# Values of mean nearest-neighbour distance and band gap in crystals of space group C2

We computed the mean nearest-neighbour distance and band gap of 14 crystals of space group C2 at the PBE level in VASP, and the table gathers the values.

```
crystal     mean nearest-neighbour distance (Å)  band gap (eV)
YAlSi2O7                                 1.7139            4.8
Al3AsP2O12                               1.6200            4.4
AlGaN2O8                                 1.4575            4.2
LaYNb2O8                                 1.9698            3.8
LuInSi2O7                                1.7434            3.3
Mg2Se3C2O3                               1.6102            2.1
Sc3GaIn2N6                               2.2258            1.8
MgHfIn6O12                               2.0631            1.1
Ga6Sb2AsP3                               2.4640            0.2
Al8Cu3Ir                                 2.5164            0.0
CuAuSn4Pb4                               2.8576            0.0
Hf2Nb4B5                                 2.2812            0.0
Al8Ni2PtRu                               2.5325            0.0
ScTaGePb3                                2.9337            0.0
```

Averaged over the 7 crystals that contain oxygen, the band gap is 3.4 eV. For the remaining crystals it is 0.3 eV. On the whole, the mean nearest-neighbour distance falls as the band gap rises. YAlSi2O7 and AlGaN2O8 run against this pattern. YAlSi2O7 has the larger band gap (4.8 eV vs. 4.2 eV), and still its mean nearest-neighbour distance, 1.7139 Å, is larger than the 1.4575 Å found for AlGaN2O8.

Calculations with PBE usually give band gaps below the measured values.